**Lattice parameter a and Debye temperature of crystals of space group P4_2/mnm**

Below are lattice parameter a and Debye temperature of 8 crystals of space group P4_2/mnm. They come from PBE calculations run in the unnamed plane-wave code.

<table>
<tr><th>crystal</th><th>a (Å)</th><th>elastic Debye temperature (K)</th></tr>
<tr><td>SiO2</td><td>4.236</td><td>1139</td></tr>
<tr><td>Al2MoO6</td><td>4.536</td><td>796</td></tr>
<tr><td>GeO2</td><td>4.487</td><td>703</td></tr>
<tr><td>Ga2MoO6</td><td>4.643</td><td>596</td></tr>
<tr><td>Ti2Sn3O10</td><td>4.758</td><td>587</td></tr>
<tr><td>SnO2</td><td>4.827</td><td>509</td></tr>
<tr><td>Li2TiF6</td><td>4.719</td><td>454</td></tr>
<tr><td>Li2MnF6</td><td>4.657</td><td>444</td></tr>
</table>

The Debye temperature ranges from 444 K for Li2MnF6 to 1139 K for SiO2. On the whole, the Debye temperature drops as the lattice parameter a rises. One exception involves Ti2Sn3O10 and Li2MnF6. Of the two, Ti2Sn3O10 has the larger lattice parameter a, 4.758 Å to 4.657 Å. Its Debye temperature, at 587 K, is higher than the 444 K of Li2MnF6. In the series SiO2 1139 K, GeO2 703 K, SnO2 509 K, one element moves down a group. The Debye temperature falls at each step.